The following table gives mean nearest-neighbour distance, formation energy and density for 13 crystals that contain tungsten. These are calculated values, obtained with the unnamed plane-wave code at the r2SCAN+rVV10 level. The mean atomic mass is not a calculated result: it follows directly from the chemical formula.

\begin{tabular}{lrrrr}
\hline
crystal & mean nearest-neighbour distance (Å) & formation energy (eV/atom) & mean atomic mass (u) & density (g/cm³) \\
\hline
W2Te3Se (Cm) & 2.63 & -0.1999 & 138.24 & 9.368 \\
NbW3Te4Se4 (P3m1) & 2.62 & -0.4139 & 122.56 & 8.663 \\
Ta2WTe2Se2S2 (P3m1) & 2.59 & -0.6544 & 113.67 & 8.269 \\
W3Te5S (Cm) & 2.58 & -0.2130 & 135.73 & 9.081 \\
WMoSe4 (P3m1) & 2.54 & -0.4214 & 99.28 & 8.102 \\
Ti3W2MoSe12 (P-62m) & 2.54 & -0.9012 & 86.38 & 6.696 \\
PtWS4 (P2/m) & 2.40 & -0.4530 & 84.53 & 7.339 \\
WSe3 (Cmcm) & 2.38 & 0.0143 & 105.19 & 7.118 \\
ReWS6 (P4/m) & 2.21 & -0.3024 & 70.30 & 5.712 \\
WB (I4\_1/amd) & 2.10 & -0.3912 & 97.33 & 15.710 \\
Na2WO4 (spinel) & 1.95 & -2.3560 & 41.97 & 5.291 \\
MgWO4 (P2/c) & 1.87 & -2.6961 & 45.36 & 6.960 \\
V2RuWO10 (Pmn2\_1) & 1.75 & -1.9481 & 39.06 & 4.247 \\
\hline
\end{tabular}

On the whole, crystals with a higher mean atomic mass also have a larger mean nearest-neighbour distance. WSe3 and Ti3W2MoSe12 are an exception: the mean atomic mass of WSe3 is higher (105.19 u against 86.38 u), but its mean nearest-neighbour distance of 2.38 Å is smaller than that of Ti3W2MoSe12 (2.54 Å). Another departure from the trend is seen with WB and PtWS4. The mean atomic mass of WB is higher than that of PtWS4 (97.33 u against 84.53 u), but the mean nearest-neighbour distance of WB is smaller, at 2.10 Å compared with 2.40 Å. The largest mean nearest-neighbour distance belongs to W2Te3Se (2.63 Å) and the smallest to V2RuWO10 (1.75 Å).